### Films that contain rhodium: mean nearest-neighbour distance and density of states near the Fermi level

The 11 films that contain rhodium in the table below were treated with PBEsol in Quantum ESPRESSO 7.5, and their calculated mean nearest-neighbour distance and density of states near the Fermi level are listed.

| crystal | crystal structure | film | mean nearest-neighbour distance (Å) | DOS within 0.2 eV of the Fermi level (states/eV per atom) |
|---|---|---|---|---|
| NbRh(110) | – | 8 Å, Rh at the surface | 2.7152 | 1.2 |
| Pd2Rh3(0001) | – | 11 Å, Pd at the surface | 2.6661 | 1.9 |
| PdRh(0001) | – | 9 Å, Pd at the surface | 2.6574 | 1.6 |
| Zr2Rh(101) | I4/mcm | 8.4 Å | 2.6546 | 1.2 |
| Rh5Ru(100) | C2/m | 22.7 Å | 2.6329 | 1.2 |
| Rh3Te4(001) | C2/m | 5.9 Å | 2.5955 | 0.9 |
| RhTe2(100) | Pnnm | 5.4 Å | 2.5528 | 0.8 |
| Cu3Rh(110) | – | 10 Å, Rh at the surface | 2.5139 | 0.9 |
| Al4CuRh(101) | – | 8 Å, Rh at the surface | 2.4459 | 0.4 |
| LaRh2B2C(100) | I4/mmm | 7.7 Å | 1.8989 | 0.4 |
| RhO2(001) | rutile | 4.6 Å | 1.8852 | 1.0 |

In general, the mean nearest-neighbour distance tends to be larger where the density of states near the Fermi level is higher. This tendency is not without exceptions. RhO2(001) has a higher density of states near the Fermi level than RhTe2(100) (1.0 states/eV per atom against 0.8 states/eV per atom), yet its mean nearest-neighbour distance is smaller (1.8852 Å against 2.5528 Å). A further exception is PdRh(0001): its density of states near the Fermi level of 1.6 states/eV per atom is higher than that of NbRh(110) (1.2 states/eV per atom), yet its mean nearest-neighbour distance, 2.6574 Å, is smaller than the 2.7152 Å found for NbRh(110).